Substitution energy and change in volume per atom of molybdenum-doped crystals that contain silicon

Here we look at 13 molybdenum-doped crystals that contain silicon. Their substitution energy and change in volume per atom were calculated with PET-OMat-S, using UPET, and are given in the table.

```
crystal	crystal structure	defect	substitution energy (eV)	change in volume (%)
TiWSi2	P-6m2	Mo-doped, cell of 36 atoms	-0.4	0.0
NbSi2	I4/mmm	Mo-doped, cell of 27 atoms	-0.2	-1.0
TiSi2	Fddd	Mo-doped, cell of 36 atoms	0.1	-0.5
TiReSi	P-62m	Mo-doped, cell of 27 atoms	0.2	0.4
TiTaSi4	F222	Mo-doped, cell of 36 atoms	0.3	-0.4
NbSiC2	P3m1	Mo-doped, cell of 32 atoms	0.5	-0.9
Cr3Si	Fm-3m	Mo-doped, cell of 32 atoms	0.6	1.4
V5Si3	P6_3/mcm	Mo-doped, cell of 32 atoms	0.7	0.8
HfTiSi3Ge	Cm	Mo-doped, cell of 24 atoms	1.3	-0.3
CoSi2	fluorite	Mo-doped, cell of 24 atoms	1.7	3.4
ZrSi2	Cmcm	Mo-doped, cell of 30 atoms	1.7	-1.9
TiSiN2	R-3m	Mo-doped, cell of 28 atoms	2.1	0.7
ZrCo2Si2	I4/mmm	Mo-doped, cell of 25 atoms	2.5	-1.6
```

The substitution energy ranges from -0.4 eV for Mo-doped TiWSi2 up to 2.5 eV for Mo-doped ZrCo2Si2. Comparing the substitution energy with the change in volume per atom does not show a clear pattern for these crystals.